**Calculated minimum optical phonon frequency, elastic constant C11 and Young's modulus of crystals of space group P3m1 that contain sulfur**

Using the unnamed code at the PBE+D3(BJ) level, the minimum optical phonon frequency, elastic constant C11 and Young's modulus were obtained for 15 crystals of space group P3m1 that contain sulfur. They are listed below.

```
crystal      min. optical phonon at Γ (cm⁻¹)  C11 (GPa)  Young's modulus (GPa)
SiSeS                                  178.0     182.60                  76.39
TiSnSeS3                                31.2     129.52                  62.19
Ge2Se3S                                 27.0     117.75                  51.87
ZrNb2SnS8                               23.8     146.59                  74.34
Al4TeSeS2                               23.7      94.82                  47.76
Al4Se3S                                 22.2      96.76                  46.97
Al4TeSe2S                               21.8      90.18                  46.00
In2SeS                                  20.9      68.03                  39.60
Mo4Te3Se3S2                             19.9     174.96                  97.38
In4TeSe2S                               19.4      60.71                  37.02
Ga4Se3S                                 19.4      96.16                  48.13
In4Se3S                                 18.0      64.66                  37.01
Al8Se5S3                                15.4      99.40                  48.06
Zr4Te3Se3S2                             13.9      95.49                  41.95
Ti4Te3Se3S2                             12.3      72.24                  28.85
```

At 178.0 cm⁻¹, the minimum optical phonon frequency of SiSeS is the highest in the table. That of Ti4Te3Se3S2, 12.3 cm⁻¹, is the lowest. On the whole, the Young's modulus is higher where the minimum optical phonon frequency is higher.

In2SeS and Al8Se5S3 go against this: In2SeS has the higher minimum optical phonon frequency (20.9 cm⁻¹ against 15.4 cm⁻¹), yet its Young's modulus is lower (39.60 GPa against 48.06 GPa). In the series Al4Se3S 22.2 cm⁻¹, Ga4Se3S 19.4 cm⁻¹, In4Se3S 18.0 cm⁻¹, only one element changes, going down a group, and the minimum optical phonon frequency falls at each step.